Here we report calculated surface energy and mean nearest-neighbour distance for 13 films that contain tungsten. All values come from PET-OMAD-S calculations run in UPET.

\begin{tabular}{lrrrr}
\hline
crystal & crystal structure & film & surface energy (J/m²) & mean nearest-neighbour distance (Å) \\
\hline
Rb2WCl6(111) & Fm-3m & 5.7 Å & 0.08 & 2.5829 \\
TiWO4(100) & I-4m2 & 3.9 Å & 0.87 & 1.8347 \\
WSiGe(001) & C2/m & 18.1 Å & 1.56 & 2.5938 \\
WO2(100) & rutile & 15.0 Å & 1.65 & 1.9433 \\
W2MoSi6(001) & C222 & 13.3 Å & 1.89 & 2.4976 \\
WMo2Si6(001) & C222 & 6.6 Å & 1.96 & 2.5252 \\
W2Si3Ge(010) & Cmmm & 11.9 Å & 2.17 & 2.5680 \\
WMoSi4(100) & C2/m & 12.2 Å & 2.47 & 2.5657 \\
Ta2WMo2(010) & Fmmm & 4.6 Å & 2.83 & 2.6132 \\
Ru3W(0001) & P6\_3/mmc & 6.5 Å & 2.84 & 2.6021 \\
TaWMo(010) & Fmm2 & 4.5 Å & 2.89 & 2.5924 \\
WMo6(110) & C2/m & 12.9 Å & 3.23 & 2.6238 \\
TaW3(110) & Fm-3m & 9.0 Å & 3.33 & 2.6817 \\
\hline
\end{tabular}

Crystals with a larger mean nearest-neighbour distance tend to have a higher surface energy as well, though not necessarily without exceptions. Rb2WCl6(111) and W2MoSi6(001) run against this pattern. Rb2WCl6(111) has the larger mean nearest-neighbour distance (2.5829 Å vs. 2.4976 Å), and still its surface energy, 0.08 J/m², is lower than the 1.89 J/m² found for W2MoSi6(001). The surface energy ranges from 0.08 J/m² for Rb2WCl6(111) to 3.33 J/m² for TaW3(110).